Crystals of space group C2/c that contain oxygen: minimum direct gap and volume per atom

We ran PBE calculations in the unnamed code for 13 crystals of space group C2/c that contain oxygen, and the table gives their minimum direct gap and volume per atom.

```
crystal,minimum direct gap (eV),volume per atom (Å³)
FeHO2,0.55,8.9
ScAlO3,3.97,9.7
Li2SnO3,2.60,10.1
ScTaO4,3.92,11.3
YTaO4,4.29,12.5
LaTaO4,4.33,14.1
AgAsO3,0.98,15.9
NaBiO2,1.22,16.1
AgNbO3,2.38,17.2
TaAgO3,2.19,17.3
KBiO2,1.90,20.3
RbBiO2,2.18,22.9
CsBiO2,2.40,26.3
```

Sorting the crystals by minimum direct gap leaves the volumes per atom without a clear trend. A close match in minimum direct gap does not mean a close volume per atom: AgNbO3 (2.38 eV, 17.2 Å³) and CsBiO2 (2.40 eV, 26.3 Å³) show this.